## Values of maximum atomic spin moment, degree of spin polarisation near the Fermi level and density of states near the Fermi level in crystals that contain lead

The maximum atomic spin moment, degree of spin polarisation near the Fermi level and density of states near the Fermi level in this table rest on calculations with LDA in GPAW 26.7.0 and cover 8 crystals that contain lead. Before these calculations, a relaxation with PBE fixed the crystal structures. The formula of each crystal fixes its mean atomic mass, so this column is not a calculated result.

| crystal | max. spin moment of an atom (μB) | degree of spin polarisation (%) | DOS within 0.2 eV of the Fermi level (states/eV per atom) | mean atomic mass (u) |
|---|---|---|---|---|
| CaRu2PbO6 (I-42m) | 0.753 | 24.9 | 0.8 | 54.5 |
| SrRu2PbO6 (Imm2) | 0.870 | 14.9 | 0.8 | 59.3 |
| RuPbO3 (cubic perovskite) | 0.844 | 2.8 | 0.7 | 71.3 |
| Fe2Co4SiPb (R-3m) | 2.612 | 23.9 | 0.7 | 72.8 |
| CoRePb2O6 (I4/m) | 2.397 | 37.9 | 0.5 | 75.6 |
| HfRuPb2O6 (C2/m) | 1.324 | 72.9 | 0.4 | 79.0 |
| Co4GePb (P-6m2) | 1.030 | 56.8 | 1.7 | 85.9 |
| FePb (P2_13) | 2.479 | 57.0 | 1.2 | 131.5 |

- The table places HfRuPb2O6 at the top in degree of spin polarisation near the Fermi level with 72.9 % and RuPbO3 at the bottom with 2.8 %.
- In most pairs of crystals, the one with the higher mean atomic mass also has the higher degree of spin polarisation near the Fermi level.
- RuPbO3 runs against this trend. Its mean atomic mass is higher than that of CaRu2PbO6 (71.3 u against 54.5 u), yet its degree of spin polarisation near the Fermi level is lower (2.8 % against 24.9 %).